### Band gaps of crystals of space group Fdd2 that contain oxygen

The table lists the band gaps of 6 crystals of space group Fdd2 that contain oxygen, which we calculate with PBE in CP2K. The calculations do not produce the mean atomic mass, which follows from the chemical formula.

| crystal | band gap (eV) | mean atomic mass (u) |
|---|---|---|
| Al2O3 | 4.27 | 20 |
| RbPH2O4 | 5.19 | 23 |
| V2Te2O9 | 2.24 | 39 |
| In2O3 | 0.45 | 56 |
| Sb2O3 | 3.39 | 58 |
| Au2O3 | 0.85 | 88 |

The band gap and the mean atomic mass run in opposite directions, with a larger band gap generally going with a lower mean atomic mass. RbPH2O4 departs from this trend: its band gap is larger than that of Al2O3 (5.19 eV against 4.27 eV), yet its mean atomic mass is higher (23 u against 20 u). Compared with measurement, band gaps from PBE are usually too small.